The band gap on the k-point mesh and formation energy of crystals of four elements

The table below gives the band gap on the k-point mesh and formation energy of 9 crystals of four elements, calculated with PBE+U in VASP. Gaps under 0.1 eV are given as zero.

| crystal | gap on the k-point mesh (eV) | formation energy (eV/atom) |
|---|---|---|
| NaEuHf2F11 (I4/m) | 3.19 | −4.019 |
| Cs2RbMn3F9 (P6_3/mmc) | 4.27 | −3.012 |
| Sr5V2CrO10 (Cm) | 0.83 | −2.851 |
| Rb4MgCo3F12 (Im-3m) | 2.98 | −2.846 |
| Ba3Cr2MoO9 (P6_3/mmc) | 2.08 | −2.740 |
| CsCrOF3 (Pbam) | 1.08 | −2.649 |
| Gd2AgRuO6 (P2_1/c) | 0.53 | −2.478 |
| MgGa3CoO7 (Cmme) | 1.29 | −1.796 |
| CrInNi2O5 (Cmcm) | 0.82 | −1.508 |

If we sort the table by formation energy, CrInNi2O5 comes out on top with −1.508 eV/atom and NaEuHf2F11 at the bottom with −4.019 eV/atom. Compare band gap on the k-point mesh and formation energy and you find that the larger the band gap on the k-point mesh, the lower the formation energy, in most but not all cases. Ba3Cr2MoO9 and Sr5V2CrO10 run against this: Ba3Cr2MoO9 has the larger band gap on the k-point mesh (2.08 eV against 0.83 eV), yet its formation energy is higher (−2.740 eV/atom against −2.851 eV/atom).